Calculations with PBE in VASP gave the formation energy and volume per atom of the 8 crystals of space group P4/mcc shown below.

| crystal | formation energy (eV/atom) | volume per atom (Å³) |
|---|---|---|
| Mn4NiGe | 0.156 | 13.4 |
| Cr4NiP | −0.069 | 11.5 |
| V4FeSi | −0.209 | 13.2 |
| Ta4NiAs | −0.272 | 16.4 |
| Ta4CoP | −0.474 | 15.7 |
| Hf4NiAs | −0.551 | 18.7 |
| Er4NiAs | −0.558 | 24.0 |
| Sc4CoP | −0.591 | 19.0 |

Of all entries, Mn4NiGe has the highest formation energy, at 0.156 eV/atom. Sc4CoP has the lowest, at −0.591 eV/atom. Crystals with a higher formation energy tend to have a smaller volume per atom. The trend does not hold for Mn4NiGe against Cr4NiP. Although Mn4NiGe has a higher formation energy, 0.156 eV/atom compared with −0.069 eV/atom, its volume per atom of 13.4 Å³ is larger than the 11.5 Å³ of Cr4NiP. Hf4NiAs and Er4NiAs are close in formation energy, at −0.551 eV/atom and −0.558 eV/atom, yet well apart in volume per atom, at 18.7 Å³ and 24.0 Å³.